The table below lists electron affinity and ionisation energy for 14 single layers that contain sulfur. All values were calculated with PBEsol in GPAW 26.7.0. Structures were not relaxed in these runs. They had been relaxed earlier with r2SCAN.

\begin{tabular}{lrr}
\hline
crystal & electron affinity (eV) & ionisation energy (eV) \\
\hline
Zr2SeS3 & 5.853 & 6.70 \\
Zr3TiS8 & 5.632 & 6.32 \\
Zr2HfTiS8 & 5.603 & 6.31 \\
Hf3TiS8 & 5.572 & 6.28 \\
ZrPtSn2Se4S4 & 5.352 & 6.00 \\
Bi2Sb2Te4SeS & 4.350 & 5.05 \\
BiSbTe2S & 4.328 & 5.11 \\
Pt2SnTe2Se2S2 & 4.223 & 5.54 \\
In3TeSeS & 4.212 & 5.61 \\
Pt2SnTe4S2 & 4.150 & 5.27 \\
Ga3TeSeS & 3.765 & 5.45 \\
Al3TeSeS & 3.722 & 5.45 \\
Sb2S2O & 3.290 & 5.19 \\
Bi2S2O & 3.177 & 5.12 \\
\hline
\end{tabular}

The ionisation energy of Zr2SeS3 is the highest in the set (6.70 eV). The ionisation energy of Bi2Sb2Te4SeS is the lowest (5.05 eV). Crystals with a higher ionisation energy mostly have a larger electron affinity as well. An exception: Al3TeSeS has a higher ionisation energy than Bi2Sb2Te4SeS (5.45 eV, 5.05 eV), but a smaller electron affinity (3.722 eV, 4.350 eV). BiSbTe2S (5.11 eV) and Bi2S2O (5.12 eV) are close in ionisation energy. Their electron affinity values, 4.328 eV and 3.177 eV, are well apart.